Listed here are 7 crystals of three elements with their formation energy and mean nearest-neighbour distance. The values were calculated with r2SCAN, using VASP 6.6.1.

```
crystal,structure,formation energy (eV/atom),mean nearest-neighbour distance (Å)
Ca5Mg3C16,Fmmm,-0.003,1.6253
FeRe2B2,P4/mbm,-0.136,2.0868
Ta4SiC3,P6_3/mmc,-0.643,2.2651
Si8GeSn3,P31m,0.152,2.4288
TaNb3P4,Cc,-1.080,2.5339
Mg3AsP,Pmm2,-0.726,2.6061
LiAuCl2,R-3m,-0.935,2.6281
```

No crystal in the table exceeds the formation energy of Si8GeSn3, which is 0.152 eV/atom, and none falls below that of TaNb3P4, which is -1.080 eV/atom. Crystals with a higher formation energy tend to have a smaller mean nearest-neighbour distance, although the relation is not strict. The tendency does not hold for Si8GeSn3 and FeRe2B2. With a formation energy of 0.152 eV/atom, Si8GeSn3 exceeds FeRe2B2 (-0.136 eV/atom), while its mean nearest-neighbour distance of 2.4288 Å is larger than the 2.0868 Å of FeRe2B2.